### Computed band gaps for crystals of space group Pnc2

We ran PBEsol calculations in SIESTA 5.4.2 for 6 crystals of space group Pnc2. The table shows the resulting band gaps. Unlike the other columns, the mean atomic mass follows directly from the formula.

```
crystal  band gap (eV)  mean atomic mass (u)
TiSnO4             2.7                 38.43
TaAlO4             3.5                 45.32
ScTaO4             3.5                 48.32
HfTiO4             3.2                 48.39
NbMnC              0.0                 53.29
LuTaO4             3.6                 69.99
```

In band gap, NbMnC sits at the bottom with 0.0 eV. LuTaO4 sits at the top with 3.6 eV. Knowing the mean atomic mass of a crystal here does not tell much about its band gap. Of the crystals, 3 contain tantalum. Their mean band gap is 3.5 eV, against 2.0 eV for the others.